The table below lists bulk modulus, shear modulus, volume per atom and Poisson's ratio for 15 crystals of space group P2_1/m, all calculated with PET-MAD-S 1.6 in UPET.

| crystal | bulk modulus (GPa) | shear modulus (GPa) | volume per atom (Å³) | Poisson's ratio |
|---|---|---|---|---|
| CaPbF4 | 52.66 | 22 | 14.3 | 0.32 |
| Ba2HI2F | 27.34 | 16 | 29.1 | 0.26 |
| Hf2SiSn | 115.20 | 61 | 19.7 | 0.28 |
| PbSeO3 | 45.37 | 14 | 16.0 | 0.36 |
| ZrTi3Si4 | 134.66 | 93 | 15.6 | 0.22 |
| SrAgBiSe3 | 39.96 | 20 | 27.6 | 0.29 |
| HfTiGe2 | 119.18 | 62 | 17.2 | 0.28 |
| Ba2BrClF2 | 41.60 | 19 | 24.5 | 0.30 |
| CdSb2 | 37.79 | 19 | 28.4 | 0.29 |
| In2AsP | 54.27 | 28 | 27.3 | 0.28 |
| Ti2AlCu | 108.67 | 51 | 15.2 | 0.30 |
| Sb2Te2S | 20.35 | 12 | 32.0 | 0.25 |
| PdPtSiGe | 139.96 | 60 | 15.7 | 0.31 |
| Cd2SnS3 | 66.80 | 29 | 21.6 | 0.31 |
| ZrHfTiN3 | 223.13 | 139 | 11.1 | 0.24 |

ZrHfTiN3 comes out with the highest bulk modulus, 223.13 GPa. The lowest bulk modulus belongs to Sb2Te2S, at 20.35 GPa. Roughly speaking, bulk modulus follows shear modulus: a higher shear modulus mostly goes with a higher bulk modulus.

Compare CdSb2 with PbSeO3: shear modulus is 19 GPa and 14 GPa, bulk modulus is 37.79 GPa and 45.37 GPa. So CdSb2 has the higher shear modulus but the lower bulk modulus. The 3 crystals that contain hafnium have a mean bulk modulus of 152.50 GPa. For the others the mean is 64.12 GPa.